The values in the table are not measured but calculated: elastic constant C11 and mean nearest-neighbour distance for 10 crystals that contain phosphorus, obtained with PET-MAD-S 1.6 in UPET 0.3.1.

<table>
<tr><th>crystal</th><th>structure</th><th>C11 (GPa)</th><th>mean nearest-neighbour distance (Å)</th></tr>
<tr><td>AlP</td><td>NiAs type</td><td>171</td><td>2.52</td></tr>
<tr><td>Mg2Cu2AsP</td><td>P-6m2</td><td>166</td><td>2.49</td></tr>
<tr><td>Ti2P4Te</td><td>P-6m2</td><td>86</td><td>2.42</td></tr>
<tr><td>Ca2PCl</td><td>P3m1</td><td>69</td><td>2.80</td></tr>
<tr><td>In4Sb2AsP</td><td>P3m1</td><td>83</td><td>2.68</td></tr>
<tr><td>NbP</td><td>I4_1md</td><td>290</td><td>2.54</td></tr>
<tr><td>SiSnP2</td><td>I-42d</td><td>103</td><td>2.39</td></tr>
<tr><td>Al4SbAsP2</td><td>R3m</td><td>122</td><td>2.43</td></tr>
<tr><td>ZnCdPF</td><td>P-6m2</td><td>115</td><td>2.36</td></tr>
<tr><td>Al5As4P</td><td>I-4m2</td><td>133</td><td>2.44</td></tr>
</table>

In this table, the elastic constant C11 and the mean nearest-neighbour distance show no clear relation.